**Calculated maximum zone-centre phonon frequency without LO shift, minimum optical phonon frequency and band gap for crystals of three elements**

Here we look at 6 crystals of three elements. For each one the table gives maximum zone-centre phonon frequency without LO shift, minimum optical phonon frequency and band gap, calculated with r2SCAN using VASP 6.6.1.

```
crystal                max. phonon at Γ, no LO shift (cm⁻¹)  min. optical phonon at Γ (cm⁻¹)  band gap (eV)
InCd2Ag (F-43m)                                       101.8                            58.40          0.000
InTlSe2 (I4/mcm)                                      232.2                            13.73          1.038
Ag3NO4 (P-43n)                                        850.0                           -53.33          0.189
Cd2GeO4 (I-42d)                                       744.3                            60.60          1.601
HfPtSi (half-Heusler)                                 262.0                           183.48          1.469
Si3SnO8 (Pmmm)                                        972.8                           149.99          3.997
```

Si3SnO8 has the largest band gap in the table, 3.997 eV. At the other end, InCd2Ag has the smallest band gap, 0.000 eV. The maximum zone-centre phonon frequency without LO shift and the band gap tend to move together. A crystal with a higher maximum zone-centre phonon frequency without LO shift usually has a larger band gap as well. Ag3NO4 and HfPtSi go against this tendency. Ag3NO4 has the higher maximum zone-centre phonon frequency without LO shift of the two (850.0 cm⁻¹ and 262.0 cm⁻¹), but its band gap of 0.189 eV is smaller than that of HfPtSi, which is 1.469 eV. A negative value in this phonon table is not a real frequency. It is an imaginary one, and its presence tells us the structure is not stable in this form.